For each of 15 films with (001) faces, the table gives the density of states near the Fermi level and work function as calculated with r2SCAN in VASP 6.6.1. Crystal structures were relaxed beforehand with PBEsol.

| crystal | crystal structure | film | DOS within 0.2 eV of the Fermi level (states/eV per atom) | work function (eV) |
|---|---|---|---|---|
| TiN(001) | rock salt | 8.4 Å | 0.5 | 2.6 |
| Ti2N(001) | rutile | 6.0 Å | 1.0 | 3.1 |
| Ti4VCN4(001) | Immm | 22.3 Å | 0.4 | 3.2 |
| CaSi(001) | Cmcm | 5.8 Å | 1.1 | 3.6 |
| Ti2WSi6(001) | C222 | 6.5 Å | 0.8 | 3.7 |
| Ti2Zn(001) | – | 11 Å, Ti at the surface | 1.2 | 4.0 |
| Ta3W2B5(001) | – | 8 Å, W at the surface | 0.5 | 4.1 |
| Al5Co(001) | P2/m | 6.5 Å | 0.6 | 4.1 |
| Hf2Au(001) | I4/mmm | 11.5 Å | 1.4 | 4.1 |
| CsO2(001) | I4/mmm | 7.1 Å | 2.2 | 4.2 |
| TiSi2(001) | Cmcm | 8.9 Å | 0.3 | 4.6 |
| Ni3SeS2(001) | – | 14 Å, Se at the surface | 0.7 | 4.7 |
| NiPd3(001) | C2/c | 8.8 Å | 0.9 | 5.0 |
| NiS2(001) | Pa-3 | 5.5 Å | 0.4 | 5.1 |
| AlW2(001) | Fmmm | 6.5 Å | 1.1 | 5.8 |

The density of states near the Fermi level is highest for CsO2(001) and lowest for TiSi2(001), at 2.2 states/eV per atom and 0.3 states/eV per atom respectively. Sorting by density of states near the Fermi level does not bring the values of work function into any recognizable order.